# Calculated density and volume per atom of crystals that contain hydrogen

The density and volume per atom of 20 crystals that contain hydrogen are listed below. They were computed with MACE, using MACE-MPA-0.

```
crystal	density (g/cm³)	volume per atom (Å³)
NaHO (Pbcm)	2.121	10.440
FeHO2 (Pnma)	4.037	9.137
CsAsH2O4 (P2_1/m)	3.406	16.690
SrGaGeH (P3m1)	4.999	19.182
MgCuSn2H6 (Amm2)	3.906	14.083
Li4HN (I4_1/a)	1.209	9.793
Li4H3ClO3 (P2_1/m)	1.422	12.127
ThPd2H2 (P6/mmm)	10.910	13.603
CoH2SeO5 (C2/c)	3.637	11.155
PdH (rock salt)	9.947	8.966
Ca4AlGa3Si4H4 (P3m1)	3.136	16.974
NaMgHBr2 (Pmmm)	3.214	21.502
K2PdH4 (I4/mmm)	2.498	17.912
CaCdAsH (P4/mmm)	4.724	20.073
GaHO2 (Pmn2_1)	5.192	8.214
Sr2AsH (P4/mmm)	3.965	26.298
BaHBr (P4/nmm)	4.710	25.648
Na3VH6O7 (R3)	2.333	9.963
Na4H3F (P4/mmm)	1.725	13.714
CdHOF (P6_3mc)	4.624	13.325
```

Knowing the volume per atom of a crystal here says little about its density. Density is the mean atomic mass divided by the volume per atom. With mass in u and volume in Å³, the quotient is multiplied by 1.6605 to give g/cm³.